We calculate densities of states near the Fermi level for 7 crystals that contain platinum with r2SCAN, running GPAW, and list the results below. Before these calculations, another method, PBEsol, relaxes the crystal structures. Unlike the other columns, the mean atomic mass is read off the formula rather than computed.

| crystal | structure | mean atomic mass (u) | DOS within 0.2 eV of the Fermi level (states/eV per atom) |
|---|---|---|---|
| PtBi2 | P31m | 204 | 0.37 |
| AuPt3 | Cu3Au type | 196 | 0.93 |
| PtIrSiGe | P4mm | 122 | 0.35 |
| PdPt2RuSi2Ge2 | Pm | 100 | 0.27 |
| Al2PtRh | P4/mmm | 88 | 0.37 |
| NiPtSi2 | Pmc2_1 | 77 | 0.22 |
| LiAl2Pt | Heusler | 64 | 0.23 |

We see a general tendency for a higher mean atomic mass to go with a higher density of states near the Fermi level. Not every pair follows the pattern. For PtIrSiGe and Al2PtRh, the mean atomic masses are 122 u and 88 u, so PtIrSiGe has the higher mean atomic mass, yet the densities of states near the Fermi level are 0.35 states/eV per atom and 0.37 states/eV per atom, and the density of states near the Fermi level of PtIrSiGe is the lower one.